A table of minimum direct gaps for crystals of space group Imm2

This table brings together 13 crystals of space group Imm2 and their minimum direct gaps. The numbers come from HSE06@PBE calculations run in GPAW 26.7.0. Before these calculations, all structures were relaxed with PBEsol. We did not calculate the mean atomic mass. It is simply worked out from the chemical formula.

| crystal | minimum direct gap (eV) | mean atomic mass (u) |
|---|---|---|
| Cd2HgSeS2 | 1.132 | 95 |
| Al2InSb3 | 1.493 | 89 |
| Hf2SeS3 | 1.059 | 89 |
| In3AsP2 | 0.932 | 80 |
| Ga3As2P | 1.736 | 65 |
| BaSrPdO3 | 2.404 | 63 |
| Zn3SeS2 | 2.930 | 57 |
| SrHfGa2O6 | 4.720 | 50 |
| Ge3Sn3N8 | 1.589 | 49 |
| YAlGaN3 | 2.663 | 38 |
| MgZrAl2O6 | 5.662 | 27 |
| Si2SnCO8 | 4.341 | 26 |
| Na2LiN3O6 | 4.311 | 16 |

No crystal here goes above the minimum direct gap of MgZrAl2O6, which is 5.662 eV, or below that of In3AsP2, which is 0.932 eV. A higher mean atomic mass mostly goes with a smaller minimum direct gap in this table, although the trend is not strict. Not all crystals follow this pattern. The mean atomic mass is higher for Cd2HgSeS2 (95 u) than for In3AsP2 (80 u), whereas the minimum direct gap of Cd2HgSeS2 (1.132 eV) is larger than that of In3AsP2 (0.932 eV). Taking the 5 crystals that contain oxygen on their own, their minimum direct gap averages 4.288 eV. For the remaining crystals the mean is 1.692 eV.